This table holds the calculated distance to the site's neighbours and substitution energy of 9 point defects in crystals that contain molybdenum. The calculations were done in MACE at the MACE-MPA-0+D3(BJ) level.

| crystal | crystal structure | defect | mean distance to neighbours (Å) | substitution energy (eV) |
|---|---|---|---|---|
| WMo3S8 | Pmm2 | N-doped, cell of 24 atoms | 2.0441 | 2.4 |
| Mo4TeSe5S2 | P3m1 | N-doped, cell of 36 atoms | 2.0387 | 2.2 |
| WMoSe2S2 | P-6m2 | P-doped, cell of 24 atoms | 2.4105 | 1.5 |
| Mo4Te3S5 | P3m1 | P-doped, cell of 48 atoms | 2.4145 | 1.5 |
| MoS2 | – | Re-doped, sheet, cell of 36 atoms | 2.3970 | 1.2 |
| WMoSe4 | Pmma | I-doped, cell of 24 atoms | 2.7355 | 0.8 |
| W2Mo2Se5S3 | P3m1 | V-doped, cell of 36 atoms | 2.4218 | 0.2 |
| Mo2TeSe3 | P-6m2 | Cl-doped, cell of 36 atoms | 2.5179 | -0.6 |
| MoSe2 | P6_3/mmc | Hf-doped, cell of 24 atoms | 2.5983 | -0.9 |

Looking at the substitution energy column, the values range from -0.9 eV for Hf-doped MoSe2 up to 2.4 eV for N-doped WMo3S8. Crystals with a higher substitution energy mostly have a smaller distance to the site's neighbours. An exception: I-doped WMoSe4 has a substitution energy of 0.8 eV and Cl-doped Mo2TeSe3 one of -0.6 eV, so the substitution energy of I-doped WMoSe4 is higher. Even so, the distance to the site's neighbours of I-doped WMoSe4 (2.7355 Å) is larger than that of Cl-doped Mo2TeSe3 (2.5179 Å). These are neutral defects. Their energies are calculated for atoms exchanged with the pure elements.